### Computed band gaps for crystals of space group P3m1 that contain phosphorus

Here are 7 crystals of space group P3m1 that contain phosphorus. Their band gaps were calculated with WC in FLEUR. Relaxation was done separately, with PBEsol. Only the mean atomic mass is not a calculated value. It follows from the formula.

```
crystal,mean atomic mass (u),band gap (eV)
GaBP2,35.6,0.238
CrFeAsP,53.4,0.000
Al2BP3,26.3,0.854
AlBPN,20.7,1.164
GaIn2As2P,80.0,0.000
Ga2PN,46.1,0.000
Ga3InAsP3,61.5,0.618
```

A larger band gap usually goes with a lower mean atomic mass. Compare Ga3InAsP3 and Ga2PN: the band gap of Ga3InAsP3 is larger (0.618 eV against 0.000 eV), while its mean atomic mass is higher (61.5 u against 46.1 u).